## Results for crystals of space group P2/m: volume per atom, density and formation energy

This page collects calculated volume per atom, density and formation energy for 11 crystals of space group P2/m. The calculations used PBE as implemented in CP2K. The mean atomic mass is not a calculated result. It follows from the formula.

| crystal | mean atomic mass (u) | volume per atom (Å³) | density (g/cm³) | formation energy (eV/atom) |
|---|---|---|---|---|
| Pb2TeSe | 155.2 | 32.645 | 7.897 | -0.478 |
| Sn4Te2SeS | 105.1 | 29.930 | 5.833 | -0.343 |
| Cd4Te2SeS | 102.0 | 25.600 | 6.615 | -0.378 |
| Nb2S5 | 49.4 | 24.682 | 3.326 | -0.653 |
| Y4SbClO4 | 57.7 | 18.581 | 5.155 | -2.899 |
| Al5Ag | 40.5 | 16.761 | 4.009 | 0.004 |
| NbWMo2 | 117.2 | 16.462 | 11.818 | -0.058 |
| Ti3NbAl6Ni2 | 43.0 | 15.032 | 4.748 | -0.443 |
| CrWMoO9 | 39.6 | 14.502 | 4.540 | -1.708 |
| CoNi2IrSi8 | 49.4 | 13.812 | 5.943 | -0.371 |
| NaLiSc2F8 | 22.7 | 12.185 | 3.087 | -3.500 |

Across the table the volume per atom ranges from 12.185 Å³ for NaLiSc2F8 to 32.645 Å³ for Pb2TeSe. The volume per atom and the mean atomic mass tend to rise together: where the volume per atom is larger, the mean atomic mass is usually higher. The tendency does not hold for Nb2S5 and NbWMo2. With a volume per atom of 24.682 Å³ against 16.462 Å³, Nb2S5 still has a mean atomic mass of 49.4 u, which is lower than the 117.2 u of NbWMo2. Close in volume per atom (16.761 Å³ against 16.462 Å³), Al5Ag and NbWMo2 still differ clearly in mean atomic mass (40.5 u against 117.2 u).

Densities from PBE are usually slightly too low, because the calculated volumes are slightly larger than measured. Some of these crystals exist only on paper, and calculations of this kind cannot tell whether they can be made.